### The formation energy, maximum atomic spin moment and volume per atom of crystals that contain europium

Below are calculated values of the formation energy, maximum atomic spin moment and volume per atom for 10 crystals that contain europium. The method is PBE+U, and the program is VASP.

```
crystal        structure  formation energy (eV/atom)  max. spin moment of an atom (μB)  volume per atom (Å³)
Eu10Au3Ru       P6_3/mmc                      -0.303                              6.85                 33.19
EuZnAl              Pnma                      -0.282                              6.75                 23.54
EuMg2InPd3          Pmmn                      -0.564                              6.74                 21.32
EuZnP           P6_3/mmc                      -0.740                              6.74                 21.97
EuPtSb              Pnma                      -0.957                              6.71                 24.27
EuPt2Ge2          P2_1/c                      -0.809                              6.71                 20.00
Sr3Eu2Rh14B10       Fmmm                      -0.561                              6.71                 13.94
EuPd3P            P4/nmm                      -0.799                              6.71                 18.76
Eu2YGa6Ni9        P6/mmm                      -0.448                              6.70                 15.56
SrEu2C18          P4/mmm                       1.666                              6.68                 12.89
```

The maximum atomic spin moment and the volume per atom tend to rise together. Where the maximum atomic spin moment is larger, the volume per atom is mostly larger too. The tendency fails for EuMg2InPd3 and EuPtSb. Of the two, EuMg2InPd3 has the larger maximum atomic spin moment, with 6.74 μB against 6.71 μB. But the volume per atom of EuMg2InPd3 is smaller: 21.32 Å³ against 24.27 Å³.